### Crystals that contain indium: density of states near the Fermi level, mean nearest-neighbour distance, density and minimum optical phonon frequency

The table lists the density of states near the Fermi level, mean nearest-neighbour distance, density and minimum optical phonon frequency of 11 crystals that contain indium, calculated with PBEsol in the unnamed code.

| crystal | structure | DOS within 0.2 eV of the Fermi level (states/eV per atom) | mean nearest-neighbour distance (Å) | density (g/cm³) | min. optical phonon at Γ (cm⁻¹) |
|---|---|---|---|---|---|
| InAu4Sn2Sb | I4/mmm | 0.42 | 2.802 | 11.66 | 21.13 |
| InCu3 | Cu3Au type | 0.29 | 2.680 | 9.32 | 113.45 |
| In3Au | Immm | 0.39 | 2.896 | 9.35 | 17.26 |
| InAuPd | half-Heusler | 0.44 | 2.706 | 11.38 | 113.71 |
| AlInSbN | R3m | 0.23 | 2.154 | 5.41 | 64.98 |
| ScInPdPt | F-43m | 0.47 | 2.811 | 11.20 | 84.42 |
| ScInSe2 | R3m | 0.08 | 2.812 | 5.44 | 50.29 |
| GaInSb2 | C222 | 0.38 | 2.880 | 7.16 | 25.03 |
| InAu4 | P-6m2 | 0.29 | 2.874 | 16.62 | 18.09 |
| InCuSn | half-Heusler | 0.37 | 2.736 | 7.82 | 120.58 |
| In5As3N2 | R3m | 0.15 | 2.353 | 6.07 | 27.82 |

The density is mostly higher where the density of states near the Fermi level is higher, though not in every case. In3Au and InAu4 run against this tendency: In3Au has the higher density of states near the Fermi level (0.39 states/eV per atom against 0.29 states/eV per atom), yet its density is lower (9.35 g/cm³ against 16.62 g/cm³). Crystals that contain gold, 4 in number, average a density of 12.25 g/cm³. The rest average 7.49 g/cm³.